Below you will find 7 crystals of four elements. Their volume per atom and density were calculated with PET-OMAD-S, and UPET was the program used. The mean atomic mass in the table is not a calculated result. It follows directly from the chemical formula.

```
crystal	structure	mean atomic mass (u)	volume per atom (Å³)	density (g/cm³)
Co3Pd2PtO6	C2/m	56.73	10.063	9.361
Sc2GaInN4	I-4m2	41.31	11.191	6.130
SrCd2AsP	P4mm	83.67	27.117	5.123
Li5AlAgSn	R3m	36.03	16.603	3.604
AlGa2Ag3S6	P31m	56.87	18.213	5.185
PtRuSiGe	P2_1	99.22	13.834	11.909
Cs2NaScCl6	Fm-3m	54.65	28.282	3.208
```

Looking down the column, PtRuSiGe has the highest density in the table (11.909 g/cm³), while Cs2NaScCl6 has the lowest (3.208 g/cm³). One trend stands out: when the density is higher, the volume per atom is in most cases smaller. Not every pair follows it. Compare SrCd2AsP and Li5AlAgSn: the density of SrCd2AsP is 5.123 g/cm³, that of Li5AlAgSn is 3.604 g/cm³, but for the volume per atom we find 27.117 Å³ for SrCd2AsP and 16.603 Å³ for Li5AlAgSn, so the volume per atom of SrCd2AsP is larger. Since density is mean atomic mass divided by volume per atom, a larger volume can be outweighed by heavier atoms. That is what happens for SrCd2AsP: its mean atomic mass is 83.67 u, against 36.03 u for Li5AlAgSn, so it ends up denser despite its larger volume per atom.

Calculations of this kind do not tell us whether all of these crystals can be made, and some of them exist only on paper.